The lattice parameter a, density, maximum zone-centre phonon frequency without LO shift and minimum optical phonon frequency of 15 crystals of space group P3m1 were computed at the Stillinger-Weber level with LAMMPS. The table below gives the results.

| crystal | a (Å) | density (g/cm³) | max. phonon at Γ, no LO shift (cm⁻¹) | min. optical phonon at Γ (cm⁻¹) |
|---|---|---|---|---|
| Zn2Hg2TeSe2S | 4.140 | 6.8 | 403 | 34.82 |
| ZnCd3Te2Se2 | 4.359 | 5.8 | 270 | 40.90 |
| Hg3TeS2 | 4.250 | 8.0 | 338 | 37.25 |
| Zn2Cd2TeS3 | 4.089 | 5.0 | 441 | 48.97 |
| Zn6Te2SeS3 | 4.059 | 4.9 | 442 | 37.22 |
| ZnCd2S3 | 4.040 | 4.7 | 443 | 78.61 |
| Zn2CdHg3Te6 | 4.478 | 7.0 | 263 | 19.19 |
| Cd2HgTe2S | 4.404 | 6.4 | 337 | 41.49 |
| Cd3HgSe4 | 4.283 | 6.4 | 257 | 40.79 |
| Cd3Te2Se | 4.474 | 5.8 | 237 | 46.62 |
| Zn2Hg4Te3S3 | 4.165 | 7.3 | 431 | 21.75 |
| Cd4Hg2TeSe5 | 4.318 | 6.6 | 254 | 27.25 |
| Zn3Hg3Se2S4 | 4.049 | 6.4 | 446 | 28.92 |
| Zn2Cd4Se3S3 | 4.109 | 5.2 | 423 | 39.28 |
| Cd4HgTe5 | 4.578 | 6.3 | 204 | 14.31 |

Crystals with a larger lattice parameter a mostly had a lower maximum zone-centre phonon frequency without LO shift. An exception appeared between Cd2HgTe2S and Cd3HgSe4. The lattice parameter a was 4.404 Å for Cd2HgTe2S and 4.283 Å for Cd3HgSe4, but the maximum zone-centre phonon frequency without LO shift was 337 cm⁻¹ and 257 cm⁻¹, so the maximum zone-centre phonon frequency without LO shift of Cd2HgTe2S was higher.

The comparison of Zn2CdHg3Te6 with Cd4Hg2TeSe5 also went against the tendency: with the larger lattice parameter a of the two (4.478 Å against 4.318 Å), Zn2CdHg3Te6 still had the higher maximum zone-centre phonon frequency without LO shift (263 cm⁻¹ against 254 cm⁻¹). The largest lattice parameter a in the table belonged to Cd4HgTe5 (4.578 Å), the smallest to ZnCd2S3 (4.040 Å).